This table lists band gap, volume per atom, maximum atomic spin moment and density for 12 crystals of space group R3c that contain oxygen. All values were calculated with PBE in VASP.

| crystal | band gap (eV) | volume per atom (Å³) | max. spin moment of an atom (μB) | density (g/cm³) |
|---|---|---|---|---|
| TiAlO3 | 0.000 | 9.8 | 0.89 | 4.184 |
| MnGeO3 | 0.000 | 10.4 | 4.39 | 5.630 |
| MgRuO3 | 0.000 | 10.6 | 1.45 | 5.439 |
| CoSnO3 | 0.000 | 11.6 | 2.59 | 6.447 |
| MnRuO3 | 0.000 | 10.4 | 3.42 | 6.528 |
| AlFeO3 | 0.321 | 9.6 | 4.01 | 4.543 |
| HfCoO3 | 0.408 | 11.5 | 2.46 | 8.212 |
| CrFeO3 | 0.545 | 9.9 | 3.63 | 5.230 |
| ScCrO3 | 1.457 | 10.8 | 2.79 | 4.460 |
| CrGaO3 | 1.535 | 10.0 | 2.84 | 5.614 |
| YCrO3 | 1.590 | 11.3 | 2.64 | 5.534 |
| HfMnO3 | 2.180 | 12.1 | 4.37 | 7.719 |

The density ranges from 4.184 g/cm³ for TiAlO3 to 8.212 g/cm³ for HfCoO3. Crystals with a larger volume per atom mostly have a higher density as well. ScCrO3 and CrGaO3 are one exception to this. The volume per atom of ScCrO3 is larger (10.8 Å³ against 10.0 Å³). Its density is lower (4.460 g/cm³ against 5.614 g/cm³). Density depends only on mean atomic mass and volume per atom. It is their ratio. In units of u and Å³, a factor of 1.6605 gives g/cm³. Compare CoSnO3 with HfCoO3. Their volumes per atom nearly match, at 11.6 Å³ and 11.5 Å³. Their densities do not, at 6.447 g/cm³ and 8.212 g/cm³. With PBE, calculated band gaps typically fall short of measured ones. Compared with measurement, PBE usually gives slightly larger volumes. This makes the densities slightly smaller.